Computed Young's modulus and longitudinal speed of sound of crystals that contain titanium

Below you find the Young's modulus and longitudinal speed of sound for 14 crystals that contain titanium. The numbers are calculated values. We used SevenNet-l3i5 in SevenNet 0.13.0. Mean atomic mass comes straight from the chemical formula, not from the calculations.

| crystal | structure | Young's modulus (GPa) | longitudinal speed of sound (km/s) | mean atomic mass (u) |
|---|---|---|---|---|
| TiTaRu2 | P4/mmm | 135 | 5.2 | 108 |
| Hf4TiN5 | R-3m | 307 | 5.8 | 83 |
| Hf4TiCN4 | R3m | 330 | 6.0 | 83 |
| Ti2NbVGe8 | C222 | 149 | 5.2 | 68 |
| Hf3Ti5N8 | P4mm | 322 | 6.9 | 55 |
| Ba3TiNb2O9 | P-3m1 | 203 | 6.4 | 53 |
| BaSr2HfTi2O9 | P-3m1 | 237 | 6.8 | 49 |
| HfTi4N5 | R-3m | 348 | 7.9 | 44 |
| TiMoN2 | Pmm2 | 277 | 7.6 | 43 |
| TiNbAl5Co | P4/mmm | 85 | 6.0 | 42 |
| Sr2ZrTiO6 | Fm-3m | 219 | 7.4 | 41 |
| ZrTiCo2O6 | R3 | 122 | 6.4 | 35 |
| TiNbV2O8 | Pmmm | 142 | 7.9 | 31 |
| Ti2SO3 | Amm2 | 163 | 7.6 | 29 |

Crystals with a higher mean atomic mass tend to have a lower longitudinal speed of sound. The tendency does not always hold. For Hf3Ti5N8 the mean atomic mass is 55 u, for TiNbAl5Co it is 42 u. The longitudinal speed of sound of Hf3Ti5N8 is 6.9 km/s, which is higher than the 6.0 km/s of TiNbAl5Co.